# Table of band gaps for crystals with the wurtzite structure

Calculated band gaps (method PBEsol, code FLEUR MaX-R8.1) are tabulated for 6 crystals with the wurtzite structure. Geometries were taken from a prior relaxation with r2SCAN. Mean atomic masses are taken from the chemical formula, not calculated.

| crystal | mean atomic mass (u) | band gap (eV) |
|---|---|---|
| GeC | 42.3 | 2.27 |
| ZnS | 48.7 | 2.08 |
| SnC | 65.4 | 0.90 |
| SiC | 20.0 | 2.13 |
| MgS | 28.2 | 3.32 |
| LiF | 13.0 | 7.71 |

LiF has the largest band gap in the table (7.71 eV), and SnC has the smallest band gap (0.90 eV). Crystals with a larger band gap tend to have a lower mean atomic mass. Compare GeC and SiC: band gap 2.27 eV and 2.13 eV, mean atomic mass 42.3 u and 20.0 u. Despite the larger band gap, GeC has the higher mean atomic mass. In the series SiC 2.13 eV, GeC 2.27 eV, SnC 0.90 eV, one element moves down its group, but the band gap does not change in one direction throughout.